### Calculated effective electron mass, mean nearest-neighbour distance, density and minimum direct gap for crystals that contain nitrogen

These 13 crystals that contain nitrogen are listed with their effective electron mass, mean nearest-neighbour distance, density and minimum direct gap, which we calculated with r2SCAN in GPAW 26.7.0.

```
crystal,structure,electron mass (mₑ),mean nearest-neighbour distance (Å),density (g/cm³),minimum direct gap (eV)
KN3,R-3m,1.0,1.59,1.68,4.994
B2PN,Pmn2_1,0.6,1.68,3.19,0.957
RbN3,R-3m,0.9,1.63,2.27,4.749
Si3Ge3N8,Pm,0.4,1.77,4.30,4.012
NaCNO,R3m,0.6,1.50,1.94,5.181
NaHfCuN2,P-4m2,0.3,2.20,6.35,1.115
YAlN2,P-6m2,0.2,2.16,4.29,0.881
AlBN2,P-4m2,0.4,1.70,3.38,3.650
RbMgScN2,P-4m2,0.4,2.33,3.02,2.587
YScInN3,I4mm,0.3,2.27,6.21,1.095
ScAlN2,P4/mmm,0.3,2.16,4.13,1.161
Si3Ge3N8,P-6,0.4,1.77,4.31,3.780
KN3,P4/mmm,0.7,1.62,1.98,4.092
```

As the effective electron mass goes up, the minimum direct gap mostly goes up with it. B2PN breaks this: its effective electron mass is larger than that of Si3Ge3N8 (Pm), 0.6 mₑ against 0.4 mₑ, yet its minimum direct gap is smaller, 0.957 eV against 4.012 eV.